This section records the maximum shift of a host atom and outward shift of the neighbours calculated for 13 platinum vacancies. All values came from PBEsol calculations carried out in Quantum ESPRESSO.

```
crystal     crystal structure                                                                 defect  max. shift of a host atom (Å)  mean outward shift of neighbours (Å)
NiCuPt           half-Heusler                                           Pt vacancy, cell of 23 atoms                           0.77                                -0.771
Ti2Pt2SiGe                R3m             Pt vacancy (next to 3 Ge, 1 Si and 4 Ti), cell of 23 atoms                           0.24                                -0.136
MnPtSb           half-Heusler                                           Pt vacancy, cell of 23 atoms                           0.13                                -0.123
LiIn2Pt               Heusler                                           Pt vacancy, cell of 31 atoms                           0.08                                -0.083
FePt3              Cu3Au type                                           Pt vacancy, cell of 31 atoms                           0.07                                -0.059
Pt                        fcc                                           Pt vacancy, cell of 26 atoms                           0.06                                -0.059
AlPtMo6                  Pm-3                                           Pt vacancy, cell of 31 atoms                           0.05                                -0.054
PdPt                   P4/mmm  Pt vacancy, −0.5% biaxial strain in the (001) plane, cell of 31 atoms                           0.06                                -0.044
Fe2PdPt                I4/mmm                                           Pt vacancy, cell of 31 atoms                           0.07                                -0.039
AuPt                     R-3m                                           Pt vacancy, cell of 31 atoms                           0.08                                -0.035
Nb3Pt                   Pm-3n                                           Pt vacancy, cell of 31 atoms                           0.04                                -0.034
CoPt3O6                  Cmmm                             Pt vacancy (4-fold site), cell of 29 atoms                           0.31                                 0.007
BaPtSi3                  I4mm                                           Pt vacancy, cell of 24 atoms                           0.37                                 0.144
```

No crystal in the table exceeded the Pt vacancy in BaPtSi3 in outward shift of the neighbours (0.144 Å), and none fell below the Pt vacancy in NiCuPt (-0.771 Å). The maximum shift of a host atom and the outward shift of the neighbours did not appear to be related in any clear way for these crystals.